Table of change in volume per atom and substitution energy for 19 point defects in crystals that contain hafnium. The calculations were done in UPET with PET-OMat-S.

| crystal | crystal structure | defect | change in volume (%) | substitution energy (eV) |
|---|---|---|---|---|
| HfSiC2 | P3m1 | N-doped, cell of 32 atoms | -0.73 | -2.80 |
| HfPbO3 | R3c | Al-doped, cell of 30 atoms | -4.36 | -0.68 |
| HfNi5 | F-43m | Au-doped, cell of 24 atoms | 1.71 | -0.53 |
| BaHfAl4 | F-43m | Zr-doped, cell of 24 atoms | 0.27 | -0.48 |
| HfW2 | cubic Laves | Zr-doped, cell of 24 atoms | 0.23 | 0.04 |
| HfTi3N4 | Cmmm | Zr-doped, cell of 32 atoms | 1.66 | 0.10 |
| HfP | P6_3/mmc | S-doped, cell of 32 atoms | -0.25 | 0.11 |
| HfTi2CN2 | P3m1 | Zr-doped, cell of 24 atoms | 0.32 | 0.22 |
| HfTi3Si4 | Pm | Ta-doped, cell of 32 atoms | -0.88 | 0.59 |
| HfNbAl6 | C2/m | Fe-doped, cell of 24 atoms | -0.89 | 0.89 |
| HfZn2 | cubic Laves | W-doped, cell of 24 atoms | -2.10 | 1.06 |
| Hf5Si3 | P6_3/mcm | Sn-doped, cell of 48 atoms | 1.07 | 1.27 |
| Hf2S | Cmcm | Cl-doped, −0.75% biaxial strain in the (11-20) plane, cell of 24 atoms | -0.18 | 1.54 |
| Hf3VN4 | Cmmm | B-doped, cell of 32 atoms | 1.21 | 2.22 |
| HfTiSi4 | F222 | Mg-doped, cell of 36 atoms | 1.18 | 2.45 |
| Sr2HfSnO6 | I4/m | Pb-doped, cell of 40 atoms | 1.29 | 2.87 |
| HfTiN2 | P4/mmm | H-doped, +2% biaxial strain in the (001) plane, cell of 32 atoms | -0.04 | 3.16 |
| ZrHfAl4C5 | R3m | Hg-doped, cell of 33 atoms | 2.77 | 5.32 |
| HfO2 | P4_2/nmc | Cu-doped, cell of 24 atoms | -2.10 | 11.80 |

We see no clear connection between change in volume per atom and substitution energy for these crystals. The change in volume per atom runs from -4.36 % for Al-doped HfPbO3 up to 2.77 % for Hg-doped ZrHfAl4C5. Among the crystals, 3 contain oxygen. Their mean change in volume per atom is -1.72 %, against 0.33 % for the remaining ones. The defect energies listed are for neutral defects, with the pure elements as the source and sink of atoms.